Calculations with MACE-MPA-0 in MACE provided the Debye temperature and formation energy of 9 crystals of space group C2/m, which are listed in the table below. The mean atomic mass follows from the chemical formula, so it does not depend on the calculations.

```
crystal      elastic Debye temperature (K)  mean atomic mass (u)  formation energy (eV/atom)
Ni3Pd2                                 357                    78                      0.0431
VW2Ge6                                 454                    95                     -0.0496
Ta2Mo3                                 360                   130                     -0.1072
Ti2Co3PtIr2                            425                   107                     -0.4977
ZrTiCo4Si4                             557                    49                     -0.7290
Zn6GeO7                                434                    41                     -1.3079
Mg2ZnCdO4                              520                    36                     -1.9894
Mg2GeSn2O8                             454                    37                     -2.0499
Si3GeO8                               1011                    24                     -2.5210
```

Of all entries, Si3GeO8 shows the highest Debye temperature and Ni3Pd2 the lowest, with values of 1011 K and 357 K. The table shows a tendency for the formation energy to be lower in crystals whose Debye temperature is higher. ZrTiCo4Si4 and Mg2GeSn2O8 run against this tendency. ZrTiCo4Si4 has the higher Debye temperature of the two (557 K and 454 K), while its formation energy is higher (-0.7290 eV/atom and -2.0499 eV/atom). Another counterexample is given by VW2Ge6 and Ti2Co3PtIr2. With 454 K, the Debye temperature of VW2Ge6 is higher than the 425 K of Ti2Co3PtIr2, whereas the formation energy of VW2Ge6, -0.0496 eV/atom, is higher than that of Ti2Co3PtIr2, -0.4977 eV/atom. Splitting the table by whether the crystals contain oxygen gives a mean Debye temperature of 605 K for those 4 and 431 K for the rest.